Density of states near the Fermi level and work function of films with (111) faces

The table below lists density of states near the Fermi level and work function for 11 films with (111) faces, all calculated with PBE in Quantum ESPRESSO. All geometries had been relaxed with PBEsol before this step.

| crystal | crystal structure | film | DOS within 0.2 eV of the Fermi level (states/eV per atom) | work function (eV) |
|---|---|---|---|---|
| Ta2Co3Si4(111) | – | 9 Å, Ta at the surface | 0.491 | 3.7 |
| YSn3(111) | Cu3Au type | 8.1 Å | 0.496 | 4.0 |
| LaInPb2(111) | – | 8 Å, Pb at the surface | 0.503 | 3.6 |
| NiCu3(111) | – | 8 Å, Cu at the surface | 0.513 | 4.9 |
| CoSi2(111) | – | 9 Å, Si at the surface | 0.654 | 5.2 |
| Ta(111) | bcc | 4.7 Å | 0.977 | 3.7 |
| Ir(111) | fcc | 19.9 Å | 1.053 | 5.5 |
| Fe3Ni(111) | Cu3Au type | 8.1 Å | 1.165 | 5.0 |
| Ni3Au2(111) | – | 10 Å, Au at the surface | 1.198 | 5.0 |
| Pd2Pt(111) | – | 13 Å, Pt at the surface | 2.144 | 5.7 |
| Pd(111) | fcc | 13.4 Å | 2.174 | 5.2 |

Work function and density of states near the Fermi level tend to go up together here: where the work function is larger, the density of states near the Fermi level is mostly higher as well. NiCu3(111) and Ta(111) don't fit this. The work function of NiCu3(111) is larger (4.9 eV vs. 3.7 eV), but its density of states near the Fermi level of 0.513 states/eV per atom is lower than the 0.977 states/eV per atom of Ta(111). CoSi2(111) and Fe3Ni(111) are another exception: CoSi2(111) has the larger work function (5.2 eV against 5.0 eV), yet its density of states near the Fermi level is lower than that of Fe3Ni(111) (0.654 states/eV per atom against 1.165 states/eV per atom).